## Computed mean nearest-neighbour distance, surface energy and work function for films that contain boron

For 6 films that contain boron, the table gives the mean nearest-neighbour distance, surface energy and work function, all calculated in GPAW at the PBEsol level.

```
crystal        crystal structure   film  mean nearest-neighbour distance (Å)  surface energy (J/m²)  work function (eV)
LuNi2B2C(100)             I4/mmm  3.4 Å                                1.794                  2.452                4.64
YB2C2(101)                P4/mbm  8.8 Å                                1.702                  2.128                3.51
FeNiB2(010)               P2_1/m  9.0 Å                                1.926                  3.259                5.15
Fe2B(101)                 I4/mcm  8.0 Å                                2.071                  3.119                4.41
GaBSb2(11-20)               P3m1  6.0 Å                                2.227                  0.374                4.23
RhB(10-10)             NiAs type  8.7 Å                                2.084                  2.719                4.42
```

Crystals with a larger work function tend to have a higher surface energy as well. LuNi2B2C(100) and Fe2B(101) go against the trend. With 4.64 eV against 4.41 eV, LuNi2B2C(100) has the larger work function, yet its surface energy of 2.452 J/m² is lower than the 3.119 J/m² of Fe2B(101). FeNiB2(010) comes out on top for work function with 5.15 eV, while YB2C2(101) sits at the bottom with 3.51 eV.